We calculated the bulk modulus and band gap of 12 crystals of space group Pm-3m at the PBEsol level with Quantum ESPRESSO. The values are listed in the table below. With PBEsol, calculated band gaps typically fall below measured ones.

| crystal | bulk modulus (GPa) | band gap (eV) |
|---|---|---|
| CsRb3F4 | 28 | 5.2 |
| Cs3KCl4 | 15 | 4.7 |
| Na4IBr3 | 20 | 3.9 |
| K4HCl3 | 18 | 3.8 |
| K4H3Br | 16 | 3.1 |
| Na4HI3 | 17 | 2.9 |
| SrCa3Se4 | 50 | 1.9 |
| Sr3AsBr3 | 33 | 1.4 |
| Y3ScS4 | 105 | 0.0 |
| GaCd3N | 74 | 0.0 |
| Sc3CdC | 100 | 0.0 |
| Y3TiN4 | 190 | 0.0 |

The bulk modulus ranges from 15 GPa for Cs3KCl4 to 190 GPa for Y3TiN4. The band gap and the bulk modulus are inversely correlated in this set: a larger band gap is mostly accompanied by a lower bulk modulus.

A comparison of CsRb3F4 and K4H3Br runs against this tendency. CsRb3F4 has the larger band gap of the two (5.2 eV against 3.1 eV), while its bulk modulus (28 GPa) is higher than that of K4H3Br (16 GPa). Taking the 3 entries that contain potassium separately, we obtain a mean bulk modulus of 16 GPa, against 69 GPa for the rest of the table.